## A comparison of minimum direct gap, effective electron mass and density among crystals of three elements

The minimum direct gap, effective electron mass and density shown below for 8 crystals of three elements were calculated with vdW-DF-cx, with every run done in SIESTA.

| crystal | structure | minimum direct gap (eV) | electron mass (mₑ) | density (g/cm³) |
|---|---|---|---|---|
| GaAlSb2 | Cm | 0.4 | 0.05 | 4.8 |
| MgGeAs2 | Pna2_1 | 0.6 | 0.06 | 4.0 |
| GaAlAs2 | Cm | 0.9 | 0.07 | 4.3 |
| Ag3SI | R3 | 1.1 | 0.18 | 7.0 |
| MgZnSe2 | R-3m | 0.9 | 0.22 | 5.1 |
| BaZrO3 | cubic perovskite | 3.3 | 0.48 | 6.2 |
| ScAgO2 | P6_3/mmc | 2.6 | 0.56 | 5.6 |
| BiSbBr6 | C2 | 2.3 | 0.63 | 4.8 |

At the two ends of the density range stand Ag3SI, at the top with 7.0 g/cm³, and MgGeAs2, at the bottom with 4.0 g/cm³. Sorting the table by minimum direct gap shows the density mostly increasing along with it. Compare ScAgO2 and Ag3SI. The minimum direct gap of ScAgO2 (2.6 eV) is larger than that of Ag3SI (1.1 eV), but the density of ScAgO2 (5.6 g/cm³) is lower than that of Ag3SI (7.0 g/cm³).